The table lists the effective hole mass, volume per atom and band gap of 14 crystals of space group P3m1, as calculated with LDA in VASP. The column of mean atomic masses is taken from the formulas and does not stem from the calculations.

| crystal | hole mass (mₑ) | volume per atom (Å³) | mean atomic mass (u) | band gap (eV) |
|---|---|---|---|---|
| TiSiC2 | 0.304 | 11.28 | 24.99 | 0.99 |
| GaB2PN2 | 0.377 | 9.49 | 25.06 | 0.56 |
| Sc2Al3GaN6 | 0.688 | 9.25 | 27.05 | 0.92 |
| ScAl2GaN4 | 0.910 | 11.35 | 28.08 | 2.82 |
| LaAlO3 | 1.129 | 12.61 | 42.78 | 2.52 |
| YGa5N6 | 0.655 | 12.03 | 43.46 | 1.79 |
| AlGaIn4N6 | 0.176 | 13.61 | 53.34 | 0.37 |
| AlGaIn6N8 | 0.190 | 13.87 | 56.11 | 0.45 |
| Mg3ZnSe4 | 0.413 | 24.46 | 56.77 | 1.87 |
| BeCdSeS | 0.446 | 20.12 | 58.11 | 1.82 |
| CdZnS2 | 0.397 | 21.27 | 60.48 | 1.22 |
| Mg3Zn2CdSe6 | 0.414 | 24.47 | 65.83 | 1.21 |
| YGaBiN3 | 0.283 | 13.08 | 68.27 | 0.49 |
| MgZn4CdSe6 | 0.334 | 23.18 | 72.67 | 1.06 |

- The effective hole mass is mostly larger where the band gap is larger.
- An exception is formed by Mg3ZnSe4 and Sc2Al3GaN6: the band gap of Mg3ZnSe4 (1.87 eV) is larger than that of Sc2Al3GaN6 (0.92 eV), yet its effective hole mass (0.413 mₑ) is smaller than that of Sc2Al3GaN6 (0.688 mₑ).
- Among the crystals listed, LaAlO3 has the largest effective hole mass, at 1.129 mₑ, and AlGaIn4N6 the smallest, at 0.176 mₑ.